Table of calculated maximum atomic spin moment and density of states near the Fermi level for films that contain vanadium

The following table summarizes the maximum atomic spin moment and density of states near the Fermi level calculated for 16 films that contain vanadium, where every calculation used r2SCAN in the unnamed code. Structural relaxation preceded these calculations and was done with PBE.

```json
[
  {"crystal": "TiVO4(100)", "crystal structure": "Pmn2_1", "film": "8.7 Å", "max. spin moment of an atom (μB)": 0.915, "DOS within 0.2 eV of the Fermi level (states/eV per atom)": 0.164},
  {"crystal": "Ta5V2N7(11-20)", "crystal structure": "–", "film": "10 Å, V at the surface", "max. spin moment of an atom (μB)": 1.248, "DOS within 0.2 eV of the Fermi level (states/eV per atom)": 0.165},
  {"crystal": "Ta3V2N5(11-20)", "crystal structure": "–", "film": "7 Å, V at the surface", "max. spin moment of an atom (μB)": 1.244, "DOS within 0.2 eV of the Fermi level (states/eV per atom)": 0.168},
  {"crystal": "Sc4V3In2N9(10-10)", "crystal structure": "–", "film": "8 Å, In at the surface", "max. spin moment of an atom (μB)": 1.124, "DOS within 0.2 eV of the Fermi level (states/eV per atom)": 0.186},
  {"crystal": "LiLaVO4(100)", "crystal structure": "P4/nmm", "film": "3.8 Å", "max. spin moment of an atom (μB)": 0.744, "DOS within 0.2 eV of the Fermi level (states/eV per atom)": 0.244},
  {"crystal": "V2SO3(100)", "crystal structure": "–", "film": "9 Å, S at the surface", "max. spin moment of an atom (μB)": 1.170, "DOS within 0.2 eV of the Fermi level (states/eV per atom)": 0.277},
  {"crystal": "V2SeO3(100)", "crystal structure": "–", "film": "9 Å, Se at the surface", "max. spin moment of an atom (μB)": 1.210, "DOS within 0.2 eV of the Fermi level (states/eV per atom)": 0.303},
  {"crystal": "VO2(100)", "crystal structure": "–", "film": "9 Å, O at the surface", "max. spin moment of an atom (μB)": 1.139, "DOS within 0.2 eV of the Fermi level (states/eV per atom)": 0.334},
  {"crystal": "TiV3O8(001)", "crystal structure": "Immm", "film": "9.8 Å", "max. spin moment of an atom (μB)": 1.213, "DOS within 0.2 eV of the Fermi level (states/eV per atom)": 0.334},
  {"crystal": "Hf3V3Se4O8(110)", "crystal structure": "–", "film": "7 Å, Se at the surface", "max. spin moment of an atom (μB)": 1.575, "DOS within 0.2 eV of the Fermi level (states/eV per atom)": 0.340},
  {"crystal": "VW2MoSi8(100)", "crystal structure": "–", "film": "9 Å, V at the surface", "max. spin moment of an atom (μB)": 1.424, "DOS within 0.2 eV of the Fermi level (states/eV per atom)": 0.350},
  {"crystal": "Zr2VCoH6(010)", "crystal structure": "Amm2", "film": "3.6 Å", "max. spin moment of an atom (μB)": 1.193, "DOS within 0.2 eV of the Fermi level (states/eV per atom)": 0.365},
  {"crystal": "VNi2Pd2Si2Ge(010)", "crystal structure": "–", "film": "12 Å, V at the surface", "max. spin moment of an atom (μB)": 2.339, "DOS within 0.2 eV of the Fermi level (states/eV per atom)": 0.470},
  {"crystal": "ZrTi3VN5(110)", "crystal structure": "I4mm", "film": "4.3 Å", "max. spin moment of an atom (μB)": 1.375, "DOS within 0.2 eV of the Fermi level (states/eV per atom)": 0.489},
  {"crystal": "VTeO(100)", "crystal structure": "Cmmm", "film": "12.8 Å", "max. spin moment of an atom (μB)": 1.643, "DOS within 0.2 eV of the Fermi level (states/eV per atom)": 0.514},
  {"crystal": "V2Ni5Mo3Si5(110)", "crystal structure": "–", "film": "10 Å, V at the surface", "max. spin moment of an atom (μB)": 1.929, "DOS within 0.2 eV of the Fermi level (states/eV per atom)": 0.726}
]
```

A larger maximum atomic spin moment is mostly found in crystals whose density of states near the Fermi level is also higher. Not all pairs follow the trend. For VO2(100), the density of states near the Fermi level is higher than for Ta5V2N7(11-20) (0.334 states/eV per atom against 0.165 states/eV per atom), while the maximum atomic spin moment of VO2(100) (1.139 μB) is smaller than that of Ta5V2N7(11-20) (1.248 μB).

Of all entries, VNi2Pd2Si2Ge(010) shows the largest maximum atomic spin moment, 2.339 μB, and LiLaVO4(100) the smallest, 0.744 μB. A mean maximum atomic spin moment of 1.897 μB is found for the 3 crystals that contain silicon, against 1.215 μB for the remaining crystals.